# Effective electron mass, mean nearest-neighbour distance and effective hole mass computed for crystals that contain selenium

Listed below are 9 crystals that contain selenium together with their effective electron mass, mean nearest-neighbour distance and effective hole mass. All values were obtained from LDA calculations performed in CP2K 2026.2.

```
crystal      structure  electron mass (mₑ)  mean nearest-neighbour distance (Å)  hole mass (mₑ)
MgAg2GeSe4         I-4               0.058                                2.447            0.15
Cd2SeS             R3m               0.063                                2.538            0.17
Zn6Te5Se          P3m1               0.107                                2.559            0.19
Zn4Te2SeS        P-42m               0.101                                2.422            0.20
Zn3Cd3SeS5        P3m1               0.116                                2.362            0.31
Al8Te3Se3S2       P3m1               0.529                                2.479            0.32
GeSeS               P1               0.458                                2.258            0.45
ScSbSe3            R3m               0.669                                2.690            0.62
MoSeS            P-3m1               0.559                                2.429            0.83
```

Within the table, the mean nearest-neighbour distance is largest for ScSbSe3, at 2.690 Å, and smallest for GeSeS, at 2.258 Å. No systematic connection between the mean nearest-neighbour distance and the effective hole mass is apparent in these data. Although their mean nearest-neighbour distance is almost equal, 2.422 Å for Zn4Te2SeS and 2.429 Å for MoSeS, the effective hole mass differs markedly: 0.20 mₑ against 0.83 mₑ.